Computed work function and density of states near the Fermi level of films that contain hafnium

Below are the work function and density of states near the Fermi level of 7 films that contain hafnium. Every value was computed with PBE+rVV10L using VASP 6.6.1. The geometries used here come from an earlier relaxation with PBE.

```
crystal	crystal structure	film	work function (eV)	DOS within 0.2 eV of the Fermi level (states/eV per atom)
HfTiMo2Si4(100)	–	8 Å, Hf at the surface	4.098	0.62
HfTiN(100)	Pmn2_1	4.7 Å	3.584	1.02
ZrHf2CN2(001)	I4/mmm	20.8 Å	2.590	0.24
Hf3Sb(0001)	P6_3/mmc	7.7 Å	4.132	1.11
HfN(001)	rock salt	6.8 Å	2.592	0.34
Hf2Ti3N5(110)	–	8 Å, Hf at the surface	3.799	0.55
Hf2TiCN2(010)	Imm2	4.5 Å	2.671	0.50
```

There is a general tendency here: where the work function is larger, the density of states near the Fermi level is usually higher as well. One exception is HfTiMo2Si4(100) against HfTiN(100): HfTiMo2Si4(100) has the larger work function (4.098 eV against 3.584 eV), yet its density of states near the Fermi level is lower, at 0.62 states/eV per atom compared with 1.02 states/eV per atom. The work function of HfTiMo2Si4(100) and of Hf3Sb(0001) is nearly identical, at 4.098 eV and 4.132 eV, yet the density of states near the Fermi level is 0.62 states/eV per atom for HfTiMo2Si4(100) and 1.11 states/eV per atom for Hf3Sb(0001). The work function is largest for Hf3Sb(0001) and smallest for ZrHf2CN2(001), at 4.132 eV and 2.590 eV respectively.